## Calculated work function, density of states near the Fermi level and maximum atomic spin moment for films that contain cobalt

Below are work function, density of states near the Fermi level and maximum atomic spin moment of 6 films that contain cobalt. None of the values is measured. They were computed in SIESTA 5.4.2 with vdW-DF. Structure relaxation used a different method: PBE.

| crystal | crystal structure | film | work function (eV) | DOS within 0.2 eV of the Fermi level (states/eV per atom) | max. spin moment of an atom (μB) |
|---|---|---|---|---|---|
| Ti2Al3Co5Cu5(100) | – | 7 Å, Ti at the surface | 3.6 | 0.793 | 1.21 |
| TiCo(110) | CsCl type | 6.3 Å | 3.7 | 0.752 | 0.20 |
| Al3In2Co5Cu5(100) | – | 7 Å, In at the surface | 4.1 | 0.894 | 1.34 |
| Al3Co5Cu5Sn2(100) | – | 7 Å, Sn at the surface | 4.2 | 0.870 | 1.30 |
| MnCo3(110) | Pmmm | 8.1 Å | 4.5 | 1.382 | 3.78 |
| FeCoNi(001) | P2/m | 18.2 Å | 4.7 | 0.879 | 2.83 |

FeCoNi(001) has the largest work function in the table: 4.7 eV. Ti2Al3Co5Cu5(100) has the smallest: 3.6 eV. Sorting by work function roughly sorts by maximum atomic spin moment too. The crystals with a larger work function mostly show a larger maximum atomic spin moment. Compare TiCo(110) with Ti2Al3Co5Cu5(100). The work function of TiCo(110) is larger, at 3.7 eV against 3.6 eV. The maximum atomic spin moment of TiCo(110) is smaller, at 0.20 μB against 1.21 μB. This breaks the trend.